Computed minimum optical phonon frequency, density, elastic constant C12 and elastic constant C44 for crystals that contain nickel

Calculations with MACE-MPA-0 in MACE were carried out for 15 crystals that contain nickel. The resulting minimum optical phonon frequency, density, elastic constant C12 and elastic constant C44 are summarized in the table.

| crystal | structure | min. optical phonon at Γ (cm⁻¹) | density (g/cm³) | C12 (GPa) | C44 (GPa) |
|---|---|---|---|---|---|
| Al2CoNiRu | I4mm | 140.86 | 7.072 | 172 | 116.49 |
| Ni3PdSi4 | R3 | 110.73 | 6.865 | 134 | 52.29 |
| NiRu2 | P-3m1 | 101.53 | 10.976 | 172 | 100.91 |
| NiRh2Ru | P3m1 | 97.03 | 11.396 | 197 | 99.51 |
| FeNi2Rh | P3m1 | 89.58 | 9.282 | 150 | 62.97 |
| HfTaNi6 | P-6m2 | 84.93 | 11.706 | 152 | 78.00 |
| NiAu2Sn | F-43m | 79.93 | 13.678 | 126 | 21.26 |
| NiPdRh4S8 | F-43m | 78.03 | 5.788 | 81 | 20.50 |
| Al4Co3Ni4 | P3m1 | 77.49 | 6.455 | 141 | 44.12 |
| NiPdBi2 | P-3m1 | 77.40 | 11.297 | 69 | 42.15 |
| CoNi2Cu2 | R3m | 75.18 | 8.922 | 122 | 63.45 |
| Ni3Cu3Sn2 | R-3m | 57.23 | 9.220 | 109 | 23.47 |
| Ni6Pb2B | P-62m | 51.86 | 10.511 | 114 | 23.61 |
| Ni3Au3Sn2 | P-6m2 | 34.62 | 12.566 | 102 | 38.70 |
| Ni4Ag2Au3Sn3 | P-3m1 | 32.11 | 11.798 | 105 | 18.14 |

Values of the elastic constant C44 range from 18.14 GPa for Ni4Ag2Au3Sn3 to 116.49 GPa for Al2CoNiRu. In most cases, the elastic constant C12 is higher where the elastic constant C44 is higher. One deviation is seen for NiPdBi2 compared with NiAu2Sn: the elastic constant C44 is higher for NiPdBi2 (42.15 GPa) than for NiAu2Sn (21.26 GPa), whereas the elastic constant C12 of NiPdBi2 (69 GPa) is lower than that of NiAu2Sn (126 GPa). A further exception is given by CoNi2Cu2 and Al4Co3Ni4: CoNi2Cu2 has the higher elastic constant C44 (63.45 GPa against 44.12 GPa), yet its elastic constant C12 of 122 GPa is lower than that of Al4Co3Ni4 (141 GPa). Averaged over the 3 crystals that contain ruthenium, the elastic constant C44 is 105.64 GPa. For the other crystals, the average is 40.72 GPa.